A comparison of formation energy and net spin moment per atom among crystals that contain vanadium

Here we give the formation energy and net spin moment per atom for 12 crystals that contain vanadium. These are calculated values, obtained with PBEsol in GPAW. The mean atomic mass depends only on the formula, so it is not a result of the calculations.

```
crystal,mean atomic mass (u),formation energy (eV/atom),net moment per atom (μB)
TiV3Mo8 (P-4m2),80.69,0.27,0.090
VZn2Ge (P4/mmm),63.58,-0.04,0.167
V2MnCuSe7 (C2),70.29,-0.28,0.385
VCuTeO (P4/nmm),64.52,-0.78,0.522
TaVN2 (P4/mmm),64.98,-1.10,0.170
Y2V2S3O3 (P-4m2),42.39,-1.95,0.380
TaNbV2O8 (Pmm2),41.98,-2.44,0.327
TaNbV2O8 (P-4m2),41.98,-2.55,0.315
HfNbV2O8 (Pmmm),41.77,-2.68,0.242
Ti3VO8 (P6_3mc),26.88,-2.80,0.083
Hf2NbVO8 (C222),52.40,-2.99,0.167
Zr2HfVO8 (C222),44.99,-3.15,0.083
```

In this set, a higher formation energy generally comes with a higher mean atomic mass, although the relation is not strict. TaNbV2O8 (Pmm2) goes against the trend when set beside Hf2NbVO8. Its formation energy is higher, -2.44 eV/atom against -2.99 eV/atom, while its mean atomic mass is lower, 41.98 u against 52.40 u. HfNbV2O8 and Zr2HfVO8 also go against the tendency: HfNbV2O8 has the higher formation energy (-2.68 eV/atom against -3.15 eV/atom), yet its mean atomic mass is lower than that of Zr2HfVO8 (41.77 u against 44.99 u). The formation energy ranges from -3.15 eV/atom for Zr2HfVO8 to 0.27 eV/atom for TiV3Mo8. A calculation of this type does not establish that a crystal can be made, and several of the crystals here exist only on paper.